For 16 crystals that contain rubidium, the mean nearest-neighbour distance and density were calculated with SevenNet-0+D3(BJ), using SevenNet. The table collects the results. Unlike the other columns, the mean atomic mass comes from the chemical formula, not from the calculations.

| crystal | mean nearest-neighbour distance (Å) | density (g/cm³) | mean atomic mass (u) |
|---|---|---|---|
| RbK3Na4Te4 (P-43m) | 3.338 | 2.9 | 67.1 |
| RbLiMn3O6 (C2) | 2.018 | 4.2 | 32.1 |
| Rb2SnBr6 (Fm-3m) | 2.888 | 4.2 | 85.5 |
| RbAlO2 (Fd-3m) | 2.145 | 3.7 | 36.1 |
| RbCdHCO3 (P-6m2) | 1.694 | 4.1 | 37.0 |
| CsRbBi2F8 (P2/m) | 2.416 | 5.7 | 65.7 |
| RbK3Ni2O4 (Amm2) | 2.130 | 3.1 | 38.4 |
| RbGa3 (I-4m2) | 2.821 | 4.9 | 73.7 |
| RbCdCO3F (P-6m2) | 1.801 | 4.4 | 39.6 |
| Rb2PdF6 (Fm-3m) | 2.194 | 4.1 | 43.5 |
| RbCl (CsCl type) | 3.403 | 3.3 | 60.5 |
| Rb2NiO2 (I4/mmm) | 2.174 | 3.9 | 52.3 |
| Rb2MgF4 (I4/mmm) | 2.257 | 3.9 | 38.7 |
| RbLuSe2 (R-3m) | 2.963 | 6.0 | 104.6 |
| Cs3Rb3Br2O2 (Fmmm) | 3.029 | 3.9 | 84.7 |
| RbLiBi2O6 (R32) | 2.188 | 7.0 | 60.6 |

The largest mean nearest-neighbour distance belongs to RbCl (3.403 Å), the smallest mean nearest-neighbour distance to RbCdHCO3 (1.694 Å). There is a tendency for the mean nearest-neighbour distance to be larger in crystals whose mean atomic mass is higher. The tendency does not hold for Rb2SnBr6 and RbCl. The mean atomic mass of Rb2SnBr6 is higher (85.5 u against 60.5 u), but its mean nearest-neighbour distance is smaller (2.888 Å against 3.403 Å). For RbCl and RbLiBi2O6, the mean atomic masses almost match at 60.5 u and 60.6 u, yet the mean nearest-neighbour distances are clearly apart, 3.403 Å against 2.188 Å. These results say nothing about whether each crystal can be made, and some of the crystals exist only on paper.